Listed below are 20 crystals that contain hafnium together with their band gaps, as calculated with G0W0@LDA in ABINIT 10.8.3. All structures were first relaxed with PBEsol and then used as they were. The mean atomic mass is included for reference. It comes from the formula, not from the calculations.

| crystal | band gap (eV) | mean atomic mass (u) |
|---|---|---|
| ZrHfSe4 (P-4m2) | 0.5 | 98 |
| HfNiGe (half-Heusler) | 0.9 | 103 |
| NaHfCuN2 (P-4m2) | 1.0 | 59 |
| HfGeO4 (P-4m2) | 2.4 | 53 |
| HfTiO4 (P4/mmm) | 2.8 | 48 |
| HfSnO4 (P-4m2) | 3.4 | 60 |
| HfTiO4 (Cmmm) | 3.8 | 48 |
| HfTiO4 (P-4m2) | 4.0 | 48 |
| HfSnO4 (Cmmm) | 4.3 | 60 |
| ZrHfO4 (P4/mmm) | 5.0 | 56 |
| ZrHfO4 (Cmmm) | 5.5 | 56 |
| HfNF (half-Heusler) | 5.5 | 70 |
| HfO2 (fluorite) | 5.6 | 70 |
| SrHfO3 (cubic perovskite) | 5.8 | 63 |
| SrHfO3 (P4mm) | 5.8 | 63 |
| SrHfO3 (R3m) | 5.8 | 63 |
| HfO2 (P4_2/mnm) | 5.9 | 70 |
| ZrHfO4 (P-4m2) | 6.1 | 56 |
| HfO2 (P4_2/nmc) | 6.5 | 70 |
| HfSiO4 (F-43m) | 7.4 | 45 |

In this table, the band gap and the mean atomic mass show no clear relation to each other.